The densities of states near the Fermi level of crystals that contain lead from calculation

Below are the densities of states near the Fermi level of 6 crystals that contain lead. They were calculated, not measured. The method was LDA, and the program was Quantum ESPRESSO. The geometries come from a prior relaxation with PBEsol. Unlike the other columns, the mean atomic mass is fixed by the formula.

```
crystal            structure  DOS within 0.2 eV of the Fermi level (states/eV per atom)  mean atomic mass (u)
BaZrNbPbO6              Pmm2                                                       0.29                 62.47
SrTi2PbS6             P4/mmm                                                       0.30                 58.29
GePb2C                  P3m1                                                       0.32                124.76
BaPbO3      cubic perovskite                                                       0.39                 78.51
Cs2SiPbO4              P-3m1                                                       0.52                 70.64
LaPb3             Cu3Au type                                                       0.66                190.13
```

Sorted by density of states near the Fermi level, the table starts with BaZrNbPbO6 at 0.29 states/eV per atom. It ends with LaPb3 at 0.66 states/eV per atom. The density of states near the Fermi level and the mean atomic mass tend to rise together. This holds for most, though not necessarily all, entries. Compare Cs2SiPbO4 with GePb2C. Cs2SiPbO4 has the higher density of states near the Fermi level of the two, 0.52 states/eV per atom against 0.32 states/eV per atom. Its mean atomic mass is still lower, 70.64 u against 124.76 u. This pair is an exception.